Listed here are 8 zirconium-doped crystals with their change in volume per atom and substitution energy. All values were calculated with SevenNet-l3i5 in SevenNet 0.13.0.

```json
[
  {"crystal": "TiAl3", "crystal structure": "I4/mmm", "defect": "Zr-doped, cell of 36 atoms", "change in volume (%)": 1.209, "substitution energy (eV)": -0.1},
  {"crystal": "TaVC2", "crystal structure": "R-3m", "defect": "Zr-doped, cell of 28 atoms", "change in volume (%)": 1.060, "substitution energy (eV)": -0.3},
  {"crystal": "NbAl3", "crystal structure": "I4/mmm", "defect": "Zr-doped, cell of 36 atoms", "change in volume (%)": 1.033, "substitution energy (eV)": -0.2},
  {"crystal": "ScN", "crystal structure": "rock salt", "defect": "Zr-doped, cell of 32 atoms", "change in volume (%)": 0.668, "substitution energy (eV)": 0.0},
  {"crystal": "HfB2", "crystal structure": "P6/mmm", "defect": "Zr-doped, cell of 24 atoms", "change in volume (%)": 0.487, "substitution energy (eV)": 0.1},
  {"crystal": "HfFe2", "crystal structure": "cubic Laves", "defect": "Zr-doped, cell of 24 atoms", "change in volume (%)": 0.319, "substitution energy (eV)": 0.2},
  {"crystal": "Hf3TaC2N2", "crystal structure": "R-3m", "defect": "Zr-doped, cell of 32 atoms", "change in volume (%)": 0.249, "substitution energy (eV)": 0.3},
  {"crystal": "LaCuSeO", "crystal structure": "P4/nmm", "defect": "Zr-doped, cell of 32 atoms", "change in volume (%)": -2.877, "substitution energy (eV)": 1.6}
]
```

On the whole, the substitution energy runs against the change in volume per atom, with a larger change in volume per atom usually accompanied by a lower substitution energy. For Zr-doped TiAl3 and Zr-doped TaVC2, the tendency is reversed. Although Zr-doped TiAl3 has the larger change in volume per atom (1.209 % against 1.060 %), its substitution energy of −0.1 eV is higher than that of Zr-doped TaVC2, −0.3 eV. For change in volume per atom, the extremes are Zr-doped TiAl3 with 1.209 % and Zr-doped LaCuSeO with −2.877 %.

All defects here carry no charge. Their energies refer to atoms exchanged with the pure elements.